**Results for crystals of the CdI2 type: lattice parameter c and mean nearest-neighbour distance**

This table gathers calculated values of the lattice parameter c and mean nearest-neighbour distance for 9 crystals of the CdI2 type. All of them come from MACE-MPA-0 calculations run in MACE 0.3.16.

\begin{tabular}{lrr}
\hline
crystal & c (Å) & mean nearest-neighbour distance (Å) \\
\hline
NbRe2 & 7.2444 & 2.725 \\
RhIr2 & 6.6667 & 2.716 \\
Co2Pt & 6.3296 & 2.507 \\
Ag2F & 5.7558 & 2.497 \\
CoGe2 & 5.6076 & 2.432 \\
Zr2N & 5.2263 & 2.283 \\
Hf2N & 5.1821 & 2.255 \\
Ti2N & 4.7999 & 2.090 \\
LiSi2 & 4.6167 & 2.511 \\
\hline
\end{tabular}

The largest lattice parameter c in this set belongs to NbRe2 (7.2444 Å), and the smallest lattice parameter c belongs to LiSi2 (4.6167 Å). As a broad tendency, the crystals with a larger mean nearest-neighbour distance are also the ones with a larger lattice parameter c, though not in every case. One exception is LiSi2 compared with CoGe2. Although the mean nearest-neighbour distance of LiSi2 is larger, at 2.511 Å against 2.432 Å, its lattice parameter c of 4.6167 Å is smaller than the 5.6076 Å of CoGe2. If the crystals that contain nitrogen are taken separately, their 3 values of lattice parameter c average 5.0694 Å, whereas the others average 6.0368 Å.